For 7 films that contain cadmium, the band gap, mean nearest-neighbour distance and ionisation energy were calculated with AM05. The calculations were run in SIESTA, and the results are collected in the table.

```json
[
  {"crystal": "Zn3Cd2S5(11-20)", "crystal structure": "R3m", "film": "5.9 Å", "band gap (eV)": 2.533, "mean nearest-neighbour distance (Å)": 2.34, "ionisation energy (eV)": 6.096},
  {"crystal": "ZnCd2SeS2(11-20)", "crystal structure": "P3m1", "film": "4.1 Å", "band gap (eV)": 2.497, "mean nearest-neighbour distance (Å)": 2.39, "ionisation energy (eV)": 5.837},
  {"crystal": "Cd3TeSeS(010)", "crystal structure": "Cm", "film": "4.3 Å", "band gap (eV)": 2.274, "mean nearest-neighbour distance (Å)": 2.55, "ionisation energy (eV)": 5.705},
  {"crystal": "MgCd2HgSe4(010)", "crystal structure": "Cm", "film": "4.3 Å", "band gap (eV)": 2.168, "mean nearest-neighbour distance (Å)": 2.58, "ionisation energy (eV)": 5.864},
  {"crystal": "HgCdTe2(11-20)", "crystal structure": "–", "film": "7 Å, Te at the surface", "band gap (eV)": 1.302, "mean nearest-neighbour distance (Å)": 2.81, "ionisation energy (eV)": 5.090},
  {"crystal": "Cd2Si2AsP3(11-20)", "crystal structure": "–", "film": "8 Å, As at the surface", "band gap (eV)": 0.479, "mean nearest-neighbour distance (Å)": 2.31, "ionisation energy (eV)": 4.915},
  {"crystal": "Cd2Si2SbP3(11-20)", "crystal structure": "–", "film": "8 Å, Sb at the surface", "band gap (eV)": 0.404, "mean nearest-neighbour distance (Å)": 2.34, "ionisation energy (eV)": 4.615}
]
```

Of all crystals in the table, Cd2Si2SbP3(11-20) has the smallest band gap (0.404 eV) and Zn3Cd2S5(11-20) the largest (2.533 eV). Crystals with a larger band gap tend to have a higher ionisation energy as well. An exception is found for ZnCd2SeS2(11-20) and MgCd2HgSe4(010): the band gap of ZnCd2SeS2(11-20) is larger (2.497 eV against 2.168 eV), yet its ionisation energy is lower (5.837 eV against 5.864 eV). The mean band gap is 2.435 eV for the 3 crystals that contain sulfur and 1.088 eV for all others.